**Crystals that contain germanium compared by longitudinal speed of sound, volume per atom, density and Young's modulus**

The table below gives the longitudinal speed of sound, volume per atom, density and Young's modulus of 7 crystals that contain germanium, calculated with MACE-MPA-0 in MACE 0.3.16.

| crystal | longitudinal speed of sound (km/s) | volume per atom (Å³) | density (g/cm³) | Young's modulus (GPa) |
|---|---|---|---|---|
| HfSi2Ge4SnO16 (C2/m) | 7.834 | 9.961 | 6.250 | 318 |
| PtIr3Si3Ge (Pm) | 5.002 | 15.031 | 12.823 | 233 |
| Si4GeSnC2 (I-4) | 5.744 | 16.102 | 4.224 | 74 |
| GeSn3C2 (P3m1) | 4.207 | 19.996 | 6.267 | 61 |
| GeSn7 (Cm) | 3.317 | 33.943 | 5.526 | 42 |
| Cd2Ge2Sb3P (C2) | 3.252 | 29.756 | 5.346 | 34 |
| Si2Ge3SnPbC (Pmm2) | 3.228 | 22.188 | 5.725 | 28 |

A higher Young's modulus usually goes with a higher longitudinal speed of sound in this table. This is a tendency, and it has exceptions. A counterexample is PtIr3Si3Ge, which has a higher Young's modulus than Si4GeSnC2 (233 GPa against 74 GPa) and still a longitudinal speed of sound that is lower (5.002 km/s against 5.744 km/s). It helps to group the crystals. Those that contain silicon, 4 in all, have a mean longitudinal speed of sound of 5.452 km/s, while the others come to 3.592 km/s.